# Table of ionisation energy, electron affinity and band gap, films with (110) faces

We calculated ionisation energy, electron affinity and band gap for 10 films with (110) faces. The runs used LDA in SIESTA 5.4.2. Results are in the table. The crystal structures were relaxed beforehand with PBEsol.

```
crystal       crystal structure             film  ionisation energy (eV)  electron affinity (eV)  band gap (eV)
HfTiSe4(110)           I4_1/amd            6.2 Å                    6.13                     5.3           0.83
SiO2(110)                C222_1           13.1 Å                    6.71                     5.2           1.47
TlCuSe2(110)              I-42d            6.2 Å                    5.19                     4.9           0.32
TaNO(110)                  C2/m            7.4 Å                    6.65                     4.3           2.32
AgI(110)              rock salt            8.5 Å                    5.18                     4.1           1.06
GeSnTe2(110)             P4/mmm            6.1 Å                    4.15                     3.8           0.34
ZrHfO4(110)              I4_1/a            7.1 Å                    6.08                     2.6           3.43
RbAuO(110)               I4/mmm           14.0 Å                    3.40                     1.9           1.54
CsKSiF6(110)              F-43m            9.1 Å                    8.13                     1.3           6.82
C(110)                  diamond  3.8 Å, H-capped                    4.20                     0.7           3.52
```

Crystals with a larger electron affinity mostly have a smaller band gap. SiO2(110) and GeSnTe2(110) go against this. SiO2(110) has the larger electron affinity (5.2 eV against 3.8 eV), yet its band gap is larger: 1.47 eV against 0.34 eV.